Computed surface energy and mean nearest-neighbour distance for films that contain aluminium

The table lists 11 films that contain aluminium with their surface energy and mean nearest-neighbour distance. All values were calculated with PET-OMAD-S+D3(BJ) in UPET.

| crystal | crystal structure | film | surface energy (J/m²) | mean nearest-neighbour distance (Å) |
|---|---|---|---|---|
| GaAlN2(11-20) | P3m1 | 6.3 Å | 2.5 | 1.84 |
| ScAlN2(110) | P4/mmm | 10.7 Å | 1.8 | 2.07 |
| Al2CS(11-20) | R3m | 10.4 Å | 1.6 | 2.00 |
| Al2GaP3(11-20) | P3m1 | 5.8 Å | 1.3 | 2.32 |
| Al2Ga3P5(11-20) | R3m | 5.8 Å | 1.3 | 2.32 |
| Al2InP3(11-20) | P3m1 | 8.0 Å | 1.1 | 2.36 |
| Al3As2P(11-20) | P3m1 | 9.9 Å | 1.1 | 2.38 |
| TaAlO4(110) | C2/m | 3.6 Å | 1.1 | 1.84 |
| Al6SbAs3P2(10-10) | P31m | 18.1 Å | 1.1 | 2.39 |
| Al4SbAs3(010) | Cm | 6.2 Å | 1.0 | 2.46 |
| Al2GaAs3(11-20) | P3m1 | 4.0 Å | 0.9 | 2.40 |

As a tendency, the surface energy is lower in crystals whose mean nearest-neighbour distance is larger. An exception to the trend: Al2GaP3(11-20) has a larger mean nearest-neighbour distance than TaAlO4(110) (2.32 Å against 1.84 Å), but a higher surface energy (1.3 J/m² against 1.1 J/m²). Of the crystals in the table, 4 contain arsenic. They average 1.0 J/m² in surface energy. The remaining crystals average 1.5 J/m².